Calculations with LDA in PySCF 2.15.1 supplied the minimum direct gaps shown here for 11 crystals with the zinc-blende structure. Before the calculations, each structure was relaxed with PBE. The mean atomic mass needs no calculation beyond the formula itself.

```json
[
  {"crystal": "SiC", "minimum direct gap (eV)": 4.6, "mean atomic mass (u)": 20.0},
  {"crystal": "BP", "minimum direct gap (eV)": 3.4, "mean atomic mass (u)": 20.9},
  {"crystal": "BAs", "minimum direct gap (eV)": 3.3, "mean atomic mass (u)": 42.9},
  {"crystal": "AlP", "minimum direct gap (eV)": 2.9, "mean atomic mass (u)": 29.0},
  {"crystal": "AlAs", "minimum direct gap (eV)": 1.7, "mean atomic mass (u)": 51.0},
  {"crystal": "CdS", "minimum direct gap (eV)": 0.7, "mean atomic mass (u)": 72.2},
  {"crystal": "ZnO", "minimum direct gap (eV)": 0.5, "mean atomic mass (u)": 40.7},
  {"crystal": "CdTe", "minimum direct gap (eV)": 0.5, "mean atomic mass (u)": 120.0},
  {"crystal": "SiSn", "minimum direct gap (eV)": 0.4, "mean atomic mass (u)": 73.4},
  {"crystal": "CuCl", "minimum direct gap (eV)": 0.3, "mean atomic mass (u)": 49.5},
  {"crystal": "InP", "minimum direct gap (eV)": 0.2, "mean atomic mass (u)": 72.9}
]
```

- Values of minimum direct gap range from 0.2 eV for InP up to 4.6 eV for SiC.
- Crystals with a higher mean atomic mass mostly have a smaller minimum direct gap, though there are exceptions.
- AlAs and ZnO run against this tendency: AlAs has the higher mean atomic mass of the two (51.0 u against 40.7 u), yet its minimum direct gap is larger (1.7 eV against 0.5 eV).